This table contains minimum direct gaps of 15 crystals of three elements, computed at the PBE0@PBE level with GPAW. The crystal structures had been relaxed beforehand with rev-vdW-DF2. Unlike the other columns, the mean atomic mass follows from the formula alone.

| crystal | structure | mean atomic mass (u) | minimum direct gap (eV) |
|---|---|---|---|
| BiTeCl | P6_3mc | 124.0 | 2.387 |
| Mo4Te7Se | Pm | 113.0 | 1.788 |
| ZnSnTe2 | R3m | 109.8 | 0.883 |
| SnPbBr4 | C2/m | 107.6 | 3.673 |
| SeSI4 | Cmmm | 103.1 | 2.183 |
| PdPtSe4 | P2_1/c | 102.9 | 1.940 |
| MoTeSe | P6_3mc | 100.8 | 2.440 |
| SrIBr | P3m1 | 98.1 | 5.819 |
| SnPbO2 | Imma | 89.5 | 3.185 |
| ZnPbS2 | P-6m2 | 84.2 | 2.544 |
| Sn2PbO3 | P4/nmm | 82.1 | 2.697 |
| HfSnO3 | R-3 | 69.0 | 4.899 |
| Tl3As5O9 | P31m | 66.6 | 4.754 |
| MgGeO2 | Cmc2_1 | 32.2 | 4.005 |
| AlBN2 | Pmmn | 16.5 | 5.694 |

Where the mean atomic mass is higher, the minimum direct gap is usually smaller. One exception is given by SrIBr and MgGeO2, with values of mean atomic mass of 98.1 u and 32.2 u and values of minimum direct gap of 5.819 eV and 4.005 eV. Here the crystal with the higher mean atomic mass, SrIBr, has the larger minimum direct gap. The mean minimum direct gap is 1.875 eV for the 4 crystals that contain tellurium and 3.763 eV for all others. Of the listed crystals, SrIBr has the largest minimum direct gap, at 5.819 eV, and ZnSnTe2 the smallest, at 0.883 eV.